## Calculated minimum optical phonon frequency and basal-plane Drude plasma energy for crystals with the hcp structure

We calculate the minimum optical phonon frequency and basal-plane Drude plasma energy of 9 crystals with the hcp structure with r2SCAN in the unnamed code and collect the values in the table below.

| crystal | min. optical phonon at Γ (cm⁻¹) | basal-plane Drude plasma energy (eV) |
|---|---|---|
| Os | 168 | 8.09 |
| Al | 157 | 12.47 |
| Ir | 124 | 8.71 |
| Ti | 148 | 3.86 |
| La | 32 | 4.58 |
| Rh | 151 | 7.92 |
| Au | 38 | 9.17 |
| In | 21 | 9.81 |
| Sn | 12 | 10.34 |

The minimum optical phonon frequency and the basal-plane Drude plasma energy show no clear relation in this table. Of all entries, Os reaches the highest minimum optical phonon frequency (168 cm⁻¹), while Sn stays at the lowest (12 cm⁻¹).